**Volume per atom and density of crystals of four elements**

For 7 crystals of four elements, the volume per atom and density were calculated with PBE+D3(BJ). The calculations were run in GPAW, and the results are collected in the table below. The mean atomic mass requires no calculation of the crystal. It is fixed by the composition.

```
crystal	structure	mean atomic mass (u)	volume per atom (Å³)	density (g/cm³)
CaMgCd2Cl8	P2_1/m	47.73	24.733	3.2
Ga2Hg2Se3S	P3m1	101.20	24.369	6.9
W2Mo2Te5Se3	Pm	119.54	22.694	8.7
TiW2MoSe8	Pmm2	95.27	19.994	7.9
TiTaSe2S2	P-6m2	75.15	19.886	6.3
V2AsPS6	Cm	40.01	19.343	3.4
VW3Se2S6	P3m1	79.40	17.736	7.4
```

Where the density is higher, the mean atomic mass is mostly higher too. TiW2MoSe8 and Ga2Hg2Se3S run against this tendency. TiW2MoSe8 has the higher density (7.9 g/cm³ against 6.9 g/cm³), yet its mean atomic mass is lower (95.27 u against 101.20 u).

Of the two, Ga2Hg2Se3S is the less dense, although its atoms are heavier. The reason is that its atoms take up more room, with a volume per atom of 24.369 Å³ against 19.994 Å³ for TiW2MoSe8. Density is the mean atomic mass divided by the volume per atom. The larger volume therefore outweighs the higher mass. The density ranges from 3.2 g/cm³ for CaMgCd2Cl8 to 8.7 g/cm³ for W2Mo2Te5Se3.